We run VASP with PBEsol on 13 nitrogen-doped crystals and report their calculated density of states near the Fermi level and substitution energy in the table.

| crystal | crystal structure | defect | DOS within 0.4 eV of the Fermi level (states/eV per atom) | substitution energy (eV) |
|---|---|---|---|---|
| Y2BiO2 | I4/mmm | N-doped, −0.75% biaxial strain in the (001) plane, cell of 25 atoms | 0.138 | 4.09 |
| Si4SnC | P3m1 | N-doped, −1.6% biaxial strain in the (0001) plane, cell of 24 atoms | 0.291 | -0.80 |
| Ga2CO | R3m | N-doped, cell of 28 atoms | 0.119 | 1.88 |
| NbSi4C5 | Imm2 | N-doped, cell of 50 atoms | 0.224 | -1.37 |
| Si3C | P3m1 | N-doped, cell of 36 atoms | 0.239 | -0.30 |
| WSiC2 | P3m1 | N-doped, cell of 36 atoms | 0.334 | -1.60 |
| Zr2InC | P6_3/mmc | N-doped, cell of 32 atoms | 0.325 | -2.07 |
| ZrTa4C5 | I4/m | N-doped, cell of 30 atoms | 0.293 | -1.45 |
| LaB6 | Pm-3m | N-doped, cell of 28 atoms | 0.164 | 2.34 |
| NbB | Cmcm | N-doped, cell of 28 atoms | 0.292 | 1.58 |
| NbVC2 | P-6m2 | N-doped, cell of 36 atoms | 0.792 | -2.39 |
| TaSiC2 | P3m1 | N-doped, cell of 36 atoms | 0.348 | -2.05 |
| Si4GeC3 | P-43m | N-doped, cell of 32 atoms | 0.070 | -1.29 |

N-doped Y2BiO2 shows the highest substitution energy in the table (4.09 eV), while N-doped NbVC2 shows the lowest (-2.39 eV). A higher substitution energy tends to go with a lower density of states near the Fermi level in this set. N-doped LaB6 and N-doped Si4GeC3 run against this tendency: N-doped LaB6 has the higher substitution energy of the two (2.34 eV against -1.29 eV), yet its density of states near the Fermi level, 0.164 states/eV per atom, is higher than that of N-doped Si4GeC3, 0.070 states/eV per atom.

The study treats neutral defects only and takes the pure elements as the source and sink of exchanged atoms.